Results for crystals that contain nitrogen: formation energy, Poisson's ratio, shear modulus and Grüneisen parameter

Here are 8 crystals that contain nitrogen. For each one we give the formation energy, Poisson's ratio, shear modulus and Grüneisen parameter, calculated with PET-OMAD-S in UPET 0.3.1.

| crystal | structure | formation energy (eV/atom) | Poisson's ratio | shear modulus (GPa) | Grüneisen parameter at 300 K |
|---|---|---|---|---|---|
| ScAlN2 | C2/m | -1.63 | 0.30 | 81.88 | 1.35 |
| HfTaN2 | P-3m1 | -1.32 | 0.27 | 152.78 | 2.06 |
| Hf2TiC2N | P-3m1 | -1.34 | 0.20 | 177.40 | 1.54 |
| SrCa3Br2N2 | Pm | -1.52 | 0.23 | 35.70 | 1.53 |
| ScAlN2 | P3m1 | -1.55 | 0.32 | 65.65 | 0.59 |
| TiAlN2 | P-4m2 | -1.35 | 0.32 | 79.79 | 0.70 |
| ScInN2 | I-42d | -0.87 | 0.36 | 42.69 | 0.61 |
| YGaN2 | P-4m2 | -0.93 | 0.40 | 30.08 | 0.50 |

The Poisson's ratio and the Grüneisen parameter mostly move in opposite directions here. Where the Poisson's ratio is higher, the Grüneisen parameter is usually smaller. The tendency does not always hold. For HfTaN2 the Poisson's ratio is 0.27, for Hf2TiC2N it is 0.20. The Grüneisen parameter of HfTaN2 is 2.06, which is larger than the 1.54 of Hf2TiC2N. The largest Grüneisen parameter belongs to HfTaN2 (2.06). The smallest Grüneisen parameter belongs to YGaN2 (0.50).